### Computed minimum direct gaps for a set of crystals that contain magnesium

For 14 crystals that contain magnesium, the minimum direct gaps were calculated with PBEsol, using GPAW 26.7.0. The results are gathered in the table below. Unlike the other columns, the mean atomic mass does not come from the calculations but from the formula of each crystal.

```
crystal      structure  mean atomic mass (u)  minimum direct gap (eV)
MgCd2Te3          Imm2                105.32                     1.19
MgCdTe2          I-42d                 97.98                     1.51
MgPbSe2           P3m1                 97.36                     1.50
Mg3CdHg4O8          Pm                 69.73                     0.20
Mg3CdSe4          Amm2                 62.65                     1.80
RbYMg4As4         P2/m                 57.13                     0.86
Mg3AsP            Cmme                 35.76                     0.58
Mg2Ge2N3Cl3         R3                 34.22                     1.85
Mg3CdO4           Amm2                 31.17                     1.71
MgMnO2          P2_1/m                 27.81                     1.21
MgZnF4            Cmmm                 27.61                     4.84
Sr2MgH6          P-3m1                 22.84                     2.95
Mg3AsH3          Pm-3m                 21.55                     2.02
MgF2              Imma                 20.77                     6.62
```

Of all the crystals listed, MgF2 has the largest minimum direct gap, at 6.62 eV. The smallest minimum direct gap belongs to Mg3CdHg4O8, at 0.20 eV. Crystals with a larger minimum direct gap tend to have a lower mean atomic mass. MgCdTe2 and Mg3AsP are one example that goes against this tendency. MgCdTe2 has the larger minimum direct gap (1.51 eV against 0.58 eV), but its mean atomic mass is higher: 97.98 u against 35.76 u. The minimum direct gap is almost the same for MgCd2Te3 and MgMnO2, at 1.19 eV and 1.21 eV. Their mean atomic masses, 105.32 u and 27.81 u, differ clearly.